Calculated lattice parameter a and net spin moment per atom outside the frozen 4f shells of crystals of space group Fm-3m that contain boron

Here we report calculated lattice parameter a and net spin moment per atom outside the frozen 4f shells for 8 crystals of space group Fm-3m that contain boron. All values come from PBE calculations run in VASP.

| crystal | a (Å) | net moment per atom, without frozen 4f (μB) |
|---|---|---|
| Er2Ni21B6 | 10.636 | 0.00 |
| Tb2Co21B6 | 10.667 | 0.75 |
| Sm2Co12Ni9B6 | 10.702 | 0.51 |
| Er2Fe8Co13B6 | 10.717 | 1.08 |
| Tm2Mn21B6 | 10.771 | 0.86 |
| Tm2Ni21B6 | 10.628 | 0.00 |
| Sm2Fe8Co13B6 | 10.775 | 1.09 |
| Dy2Ni21B6 | 10.654 | 0.00 |

The net spin moment per atom outside the frozen 4f shells and the lattice parameter a largely go together in this set: a larger net spin moment per atom outside the frozen 4f shells usually comes with a larger lattice parameter a. Tb2Co21B6 and Sm2Co12Ni9B6 run against this pattern. Tb2Co21B6 has the larger net spin moment per atom outside the frozen 4f shells (0.75 μB vs. 0.51 μB), and still its lattice parameter a, 10.667 Å, is smaller than the 10.702 Å found for Sm2Co12Ni9B6. Of all the entries, Sm2Fe8Co13B6 reaches the largest lattice parameter a (10.775 Å), while Tm2Ni21B6 has the smallest lattice parameter a (10.628 Å). The mean lattice parameter a is 10.655 Å among the 4 entries that contain nickel and 10.732 Å among those that do not.